### Defect formation energy and maximum gap near the Fermi level for a set of sulfur vacancies in crystals that contain sulfur

For 13 sulfur vacancies in crystals that contain sulfur, the defect formation energy and maximum gap near the Fermi level were calculated with r2SCAN+D3(BJ) in the unnamed code and collected in the table below.

| crystal | crystal structure | defect | defect formation energy (eV) | max. gap near the Fermi level (eV) |
|---|---|---|---|---|
| MgZnCd2S4 | P3m1 | S vacancy (next to 3 Cd and 1 Zn), cell of 31 atoms | 3.023 | 1.9 |
| Zn7CdS8 | P3m1 | S vacancy (site 8 of 8), cell of 47 atoms | 3.801 | 1.7 |
| Mo2SBr2 | Cmcm | S vacancy (4-fold site), cell of 29 atoms | 3.417 | 1.3 |
| WMo2S6 | – | S vacancy, sheet, cell of 35 atoms | 3.172 | 1.2 |
| Al4Se3S | P3m1 | S vacancy, cell of 31 atoms | 4.429 | 0.8 |
| Ga3InSe2S2 | P3m1 | S vacancy (next to 3 Ga), cell of 31 atoms | 3.763 | 0.6 |
| WMoSe2S2 | Pm | S vacancy (site 2 of 4), cell of 23 atoms | 3.639 | 0.5 |
| Al4TeSeS2 | P3m1 | S vacancy (site 2 of 2), cell of 71 atoms | 4.498 | 0.5 |
| WSeS | P-6m2 | S vacancy (site 1 of 2), cell of 47 atoms | 3.780 | 0.4 |
| W2Mo2Se3S5 | P3m1 | S vacancy (site 4 of 5), cell of 35 atoms | 3.656 | 0.4 |
| WS2 | P6_3/mmc | S vacancy, +2.4% biaxial strain in the (0001) plane, cell of 23 atoms | 2.378 | 0.3 |
| MoSeS | Pnma | S vacancy, cell of 23 atoms | 3.581 | 0.3 |
| WMo3S8 | Pmm2 | S vacancy (site 4 of 4), cell of 23 atoms | 3.398 | 0.3 |

The defect formation energy and the maximum gap near the Fermi level showed no clear relation in this table. The 7 crystals that contain selenium averaged 3.907 eV in defect formation energy, while all other crystals averaged 3.198 eV. The defect formation energy ranged from 2.378 eV for the S vacancy in WS2 to 4.498 eV for the S vacancy in Al4TeSeS2.